**Calculated Young's modulus and density of crystals of four elements**

For 14 crystals of four elements we compute the Young's modulus and density with PET-OMat-S, using UPET 0.3.1, and collect the results in the table below.

```
crystal       structure  Young's modulus (GPa)  density (g/cm³)
MgHg3Ge2Se8          C2                  38.43              6.0
Fe2SnPbO6        P4/mmm                 147.43              7.4
Al2GaInSb4           P1                  62.51              4.8
ZrTiSi2Ge2         F222                 198.57              5.7
LiInPtPb          F-43m                  29.86             10.9
YSc6InN8           C2/m                 317.34              5.0
MgSnSbP      I2_12_12_1                  52.35              4.1
MgCd2Se2S        Cmc2_1                  43.12              4.4
CaLiZr2Pt12      I4/mmm                 196.08             16.4
ZrInFeAu           P4mm                  88.18             10.2
CdGePN             P3m1                  93.51              5.1
BaTiH2S2           Pmm2                 108.97              4.5
GaInBiP             R3m                  60.83              5.9
Be3CdSe2S2          R3m                  93.62              4.1
```

In this table the density and the Young's modulus show no clear relation. The Young's modulus spans a range from 29.86 GPa for LiInPtPb to 317.34 GPa for YSc6InN8. For the 3 crystals that contain magnesium, the Young's modulus averages 44.63 GPa. The remaining crystals average 126.99 GPa.